# Debye temperature, elastic constant C11 and lattice parameter a results for crystals of space group P3m1 that contain tellurium

Calculations with PBEsol in VASP were carried out for 10 crystals of space group P3m1 that contain tellurium. The table lists the resulting Debye temperature, elastic constant C11 and lattice parameter a.

```
crystal     elastic Debye temperature (K)  C11 (GPa)  a (Å)
MgHgTe2                            148.37         57  4.590
MgHg2Te3                           143.01         62  4.603
MgCd2Te3                           165.84         62  4.584
ZnHgTeS                            163.57         63  4.226
Mg2HgTe2Se                         168.43         64  4.473
BeCd2Te3                           186.85         66  4.372
MgZn2Te3                           205.43         74  4.364
Zn3CdTe3Se                         207.47         77  4.276
ZnCd2TeS2                          208.25         78  4.146
Zn2CdTeS2                          250.30         97  4.043
```

Zn2CdTeS2 came out with the highest Debye temperature, 250.30 K. At the other end, MgHg2Te3 gave 143.01 K. In most cases, the crystals with the higher elastic constant C11 also showed the higher Debye temperature. MgHg2Te3 and MgHgTe2 went against this trend. MgHg2Te3 had the higher elastic constant C11 of the two (62 GPa against 57 GPa), yet its Debye temperature was lower: 143.01 K against 148.37 K. Down the series MgZn2Te3 205.43 K, MgCd2Te3 165.84 K, MgHg2Te3 143.01 K, only one element changed, and the Debye temperature went down with each step. A mean Debye temperature of 155.84 K was found for the 4 crystals that contain mercury, compared with 204.02 K for the remainder.